Bulk moduli of crystals that contain tin

Unnamed-code calculations with LDA give the bulk moduli of the 11 crystals that contain tin listed here. The mean atomic mass is not a calculated result but follows from the formula.

| crystal | mean atomic mass (u) | bulk modulus (GPa) |
|---|---|---|
| SnSe (Cmcm) | 99 | 46 |
| SnSb (Pm-3m) | 120 | 64 |
| ZrSnTe (P4/nmm) | 113 | 99 |
| SnBi (Cmce) | 164 | 60 |
| Rb2SnBr6 (Fm-3m) | 85 | 20 |
| SnGe3 (I4/mmm) | 84 | 71 |
| Cu3Sn (P6_3/mmc) | 77 | 140 |
| CoSn2 (I4/mcm) | 99 | 128 |
| PtSn2 (Fm-3m) | 144 | 114 |
| Mg2Sn (P6_3/mmc) | 56 | 50 |
| PbSnS2 (Pmc2_1) | 98 | 46 |

- Extremes of bulk modulus: Cu3Sn at 140 GPa and Rb2SnBr6 at 20 GPa.
- No clear trend links the mean atomic mass to the bulk modulus for these crystals.
- CoSn2 and PbSnS2 match closely in mean atomic mass, at 99 u and 98 u, yet their bulk moduli are 128 GPa and 46 GPa.